# On the volume per atom, density and formation energy of crystals that contain iridium

For 13 crystals that contain iridium, the table gives the volume per atom, density and formation energy as calculated with PBEsol in VASP. The mean atomic mass is not a result of the calculations but follows directly from the formula.

| crystal | structure | volume per atom (Å³) | density (g/cm³) | formation energy (eV/atom) | mean atomic mass (u) |
|---|---|---|---|---|---|
| NbIr2RuO8 | Imm2 | 10.870 | 8.99 | −1.4146 | 59 |
| Ni3IrSi4 | Cc | 12.480 | 7.99 | −0.6403 | 60 |
| TiIr4RuW2 | Pmm2 | 14.436 | 18.48 | −0.4064 | 161 |
| HfVIr2O8 | C222 | 12.155 | 8.45 | −1.7728 | 62 |
| ScHfIr4 | F-43m | 16.355 | 16.79 | −0.6939 | 165 |
| TaNbIr6 | P-6m2 | 14.645 | 20.23 | −0.6615 | 178 |
| Ni2CuIr3 | P3m1 | 12.737 | 16.46 | 0.1156 | 126 |
| Sc3Ag2Ir | P-3m1 | 18.142 | 8.28 | −0.5435 | 90 |
| IrMo2 | fluorite | 17.681 | 12.03 | 0.6099 | 128 |
| NbIr6Mo | P-6m2 | 14.427 | 19.31 | −0.5040 | 168 |
| Pd2PtIrGe4 | Pm | 15.751 | 11.74 | −0.4860 | 111 |
| Al6CoIr3 | P3m1 | 14.977 | 8.84 | −0.6781 | 80 |
| Al4Pt3Ir | R3 | 14.320 | 12.83 | −0.9717 | 111 |

The density ranges from 7.99 g/cm³ for Ni3IrSi4 to 20.23 g/cm³ for TaNbIr6. On the whole, a higher density goes with a higher mean atomic mass. NbIr2RuO8 and Sc3Ag2Ir depart from this pattern. The density is higher for NbIr2RuO8 (8.99 g/cm³) than for Sc3Ag2Ir (8.28 g/cm³), yet the mean atomic mass of NbIr2RuO8, at 59 u, is lower than the 90 u found for Sc3Ag2Ir. The lower density of Sc3Ag2Ir despite its heavier atoms follows from its volume per atom, 18.142 Å³, compared with 10.870 Å³ for NbIr2RuO8. Taking the 3 crystals that contain niobium as a group, their mean density is 16.18 g/cm³, against 12.19 g/cm³ for all others.